### Table of substitution energy and change in volume per atom for vanadium-doped crystals

16 vanadium-doped crystals. Columns: substitution energy and change in volume per atom. Values calculated with PBEsol, run in VASP.

```
crystal,crystal structure,defect,substitution energy (eV),change in volume (%)
ScTaN2,P6_3/mmc,"V-doped, cell of 32 atoms",2.889,-0.96
Zr2HfTiO8,I-4,"V-doped, cell of 48 atoms",2.536,-0.01
ZrHfN2,P4/mmm,"V-doped, cell of 32 atoms",2.032,-1.17
ZnCdW2O8,P2,"V-doped, cell of 24 atoms",1.798,-2.12
HfTiCN,I-4m2,"V-doped, cell of 32 atoms",1.516,-0.48
Zr3O,P6_322,"V-doped, cell of 24 atoms",1.218,-1.99
MoO3,ReO3 type,"V-doped, cell of 32 atoms",0.989,-1.07
ZrTi3N4,Pm-3m,"V-doped, cell of 32 atoms",0.911,-2.50
CeZrNi4,F-43m,"V-doped, cell of 24 atoms",0.847,-0.97
TiNiSi2,P4/mmm,"V-doped, cell of 32 atoms",0.672,-0.80
Ti2MnCo,Heusler,"V-doped, cell of 32 atoms",0.526,-0.54
NbN,WC type,"V-doped, cell of 36 atoms",0.348,-1.06
Ti3Cu,Cu3Au type,"V-doped, cell of 32 atoms",0.132,-0.75
Ta3WN4,P-6m2,"V-doped, cell of 32 atoms",-0.017,-1.17
WSi2,I4/mmm,"V-doped, cell of 27 atoms",-0.358,-0.67
TiMoC2,R-3m,"V-doped, cell of 28 atoms",-0.871,-0.93
```

Range of change in volume per atom: from -2.50 % for V-doped ZrTi3N4 to -0.01 % for V-doped Zr2HfTiO8. Checked change in volume per atom against substitution energy: no clear connection in these data.

The 3 crystals that contain hafnium average -0.55 % in change in volume per atom. The others average -1.19 %. The change in volume per atom of V-doped ScTaN2 (-0.96 %) is close to that of V-doped CeZrNi4 (-0.97 %), but their substitution energy values are 2.889 eV and 0.847 eV. Reference for the defect energies is the pure elements, with which atoms are exchanged. All defects are neutral.